Density and formation energy of crystals of space group Imma from calculation

The following table reports calculated density and formation energy for 14 crystals of space group Imma, obtained with PET-OMAD-S in UPET. The column for the mean atomic mass contains values derived from the chemical formulae, not from the calculations.

```
crystal   mean atomic mass (u)  density (g/cm³)  formation energy (eV/atom)
CsKPdCl4                    60            3.078                       -1.42
MgAlInS4                    42            3.420                       -1.03
Si2GeN4                     26            4.956                       -0.78
Pb4Se3S                    137            8.204                       -0.53
LaIn2                      123            7.411                       -0.52
NbVC2                       42            6.998                       -0.51
Ge2SiN4                     33            5.819                       -0.50
ZrVRe                      109           10.976                       -0.31
KHg2                       147            8.129                       -0.27
GeSnTe2                    112            6.551                       -0.18
In2AsP                      84            6.486                       -0.03
Cu4SiGe                     59            7.587                       -0.01
TiVMo                       65            6.975                        0.26
Si2C                        23            3.085                        0.39
```

The density and the formation energy vary largely independently of one another in the present data. The formation energy ranges from -1.42 eV/atom for CsKPdCl4 to 0.39 eV/atom for Si2C. A comparison of CsKPdCl4 and Si2C reveals a clear difference in formation energy (-1.42 eV/atom and 0.39 eV/atom) despite nearly equal values of the density (3.078 g/cm³ and 3.085 g/cm³).